For this numerical experiment the density of states near the Fermi level, change in volume per atom and substitution energy of 6 aluminium-doped crystals were calculated with PBEsol, using the unnamed plane-wave code, and the results are collected in the following table.

| crystal | crystal structure | defect | DOS within 0.4 eV of the Fermi level (states/eV per atom) | change in volume (%) | substitution energy (eV) |
|---|---|---|---|---|---|
| Ge9Sn | R3m | Al-doped, cell of 40 atoms | 0.089 | -1.30 | -0.2 |
| HfB2 | P6/mmm | Al-doped, cell of 54 atoms | 0.097 | 2.09 | 3.9 |
| ScAgGe | P-62m | Al-doped, cell of 54 atoms | 0.275 | 0.08 | 0.3 |
| Mg2Pt | I4/mcm | Al-doped, cell of 24 atoms | 0.327 | -0.94 | -0.2 |
| Hf3Si2 | P4/mbm | Al-doped, cell of 30 atoms | 0.662 | 0.69 | 1.4 |
| Nb | bcc | Al-doped, cell of 32 atoms | 1.282 | -0.50 | -0.8 |

At the upper end of the change in volume per atom values stands Al-doped HfB2 with 2.09 %, and at the lower end stands Al-doped Ge9Sn with -1.30 %. On the whole, the substitution energy is higher where the change in volume per atom is larger, even if not every pair of crystals follows this pattern. An exception to the trend appears when Al-doped Nb is compared with Al-doped Ge9Sn. The change in volume per atom of Al-doped Nb, -0.50 %, is larger than that of Al-doped Ge9Sn, -1.30 %, and still its substitution energy is lower, -0.8 eV against -0.2 eV. The defects carry no charge, and their energies assume that atoms are exchanged with the pure elements.